**Computed outward shift of the neighbours, maximum shift of a host atom and defect formation energy, point defects in crystals that contain yttrium**

The table lists the outward shift of the neighbours, maximum shift of a host atom and defect formation energy of 9 point defects in crystals that contain yttrium, calculated with SevenNet-0 in SevenNet.

| crystal | crystal structure | defect | mean outward shift of neighbours (Å) | max. shift of a host atom (Å) | defect formation energy (eV) |
|---|---|---|---|---|---|
| YSc2InN4 | P2/m | Sc-on-Y antisite, cell of 32 atoms | −0.068 | 0.072 | −0.4 |
| YGa5Co | P4/mmm | Ga vacancy (12-fold site), cell of 27 atoms | −0.050 | 0.093 | 0.7 |
| YSc2Ga2N5 | R-3m | Y-on-Sc antisite, cell of 30 atoms | 0.086 | 0.109 | 0.8 |
| YAuO2 | P6_3/mmc | Au vacancy, −1.5% biaxial strain in the (0001) plane, cell of 31 atoms | 0.127 | 0.127 | 0.0 |
| Y3Sc2GaN6 | P3m1 | Ga-on-Sc antisite (site 1 of 2), cell of 36 atoms | −0.040 | 0.134 | 4.0 |
| Y2O3 | P-3m1 | O vacancy (4-fold site), +1% biaxial strain in the (0001) plane, cell of 29 atoms | 0.070 | 0.204 | 7.2 |
| Y2SeO2 | P-3m1 | O vacancy, cell of 29 atoms | 0.160 | 0.175 | 5.9 |
| YSc3InN5 | Cm | N vacancy (next to 1 In and 5 Sc), cell of 29 atoms | 0.064 | 0.269 | 3.5 |
| YScInN3 | P3m1 | Y vacancy, cell of 23 atoms | 0.110 | 0.133 | 5.9 |

As a rule, the defect formation energy is higher for the crystals whose maximum shift of a host atom is larger. The N vacancy in YSc3InN5 departs from the tendency relative to the Y vacancy in YScInN3: a larger maximum shift of a host atom (0.269 Å against 0.133 Å) with a lower defect formation energy (3.5 eV against 5.9 eV). The maximum shift of a host atom is largest for the N vacancy in YSc3InN5, at 0.269 Å, and smallest for the Sc-on-Y antisite in YSc2InN4, at 0.072 Å.

All defects are neutral, and defect energies refer to atoms exchanged with the pure elements.